The band gaps of crystals that contain gallium

Calculations with SIESTA at the PBEsol level furnish the band gaps of the 10 crystals that contain gallium collected in the following table. Before these calculations, the structures were relaxed using r2SCAN. The mean atomic mass is not a result of the calculations but follows directly from the chemical formula. One should expect band gaps from PBEsol to come out somewhat smaller than measured ones.

\begin{tabular}{lrr}
\hline
crystal & mean atomic mass (u) & band gap (eV) \\
\hline
AlGaO3 (Pnma) & 29 & 2.7 \\
YAlGaInO6 (R3) & 40 & 2.8 \\
Sc2GaInN4 (Cm) & 41 & 1.3 \\
AlGa3P4 (Cm) & 45 & 1.5 \\
Sc5Ga3 (P6\_3/mcm) & 54 & 0.0 \\
Ga4B3Sb7 (R3m) & 83 & 0.0 \\
AlGa3Sb4 (Amm2) & 90 & 0.2 \\
Al2GaInSb4 (Cm) & 91 & 0.4 \\
GaCdPd10As2 (Pmmm) & 100 & 0.0 \\
GaRe3 (Cmcm) & 157 & 0.0 \\
\hline
\end{tabular}

For the other crystals the mean band gap is 0.3 eV, while for the 5 that contain aluminium it is 1.5 eV. A larger band gap tends to go with a lower mean atomic mass in this table. Compare Al2GaInSb4 with Sc5Ga3: the band gap is larger for Al2GaInSb4 (0.4 eV, against 0.0 eV), whereas the mean atomic mass is higher (91 u, against 54 u).